A table of mean nearest-neighbour distance, density and minimum direct gap for crystals that contain antimony

The table below collects the mean nearest-neighbour distance, density and minimum direct gap for 9 crystals that contain antimony, computed with AM05 in VASP. Keep in mind that the mean atomic mass is not an output of the calculations, because the formula fixes it.

| crystal | structure | mean nearest-neighbour distance (Å) | density (g/cm³) | mean atomic mass (u) | minimum direct gap (eV) |
|---|---|---|---|---|---|
| KNa2Sb | Heusler | 3.3551 | 2.953 | 51.71 | 0.699 |
| Mg3Sb2 | P-3m1 | 2.8806 | 4.059 | 63.29 | 1.062 |
| YPtSb | half-Heusler | 2.8252 | 9.703 | 135.25 | 0.387 |
| CdSb2 | Pna2_1 | 2.8035 | 5.551 | 118.64 | 0.632 |
| AlGa4Sb5 | I-4m2 | 2.6569 | 5.251 | 91.47 | 0.209 |
| IrSb3 | Im-3 | 2.6171 | 9.303 | 139.38 | 0.183 |
| Al3Sb2P | Imm2 | 2.4785 | 3.766 | 59.24 | 0.855 |
| Ga3Sb2P | Imm2 | 2.4595 | 5.242 | 80.61 | 0.162 |
| ZnAgSbO4 | I-4 | 1.9733 | 5.151 | 51.29 | 0.492 |

Broadly, crystals with a higher mean atomic mass also have a higher density, though not every pair follows this. Take Al3Sb2P and ZnAgSbO4, though. The mean atomic mass of Al3Sb2P is higher, 59.24 u to 51.29 u, but its density, at 3.766 g/cm³, is lower than the 5.151 g/cm³ of ZnAgSbO4. Even with heavier atoms, Al3Sb2P comes out less dense than ZnAgSbO4. Its atoms take up more room (26.12 Å³ against 16.53 Å³), and with density being mean atomic mass over volume per atom, that is what does it.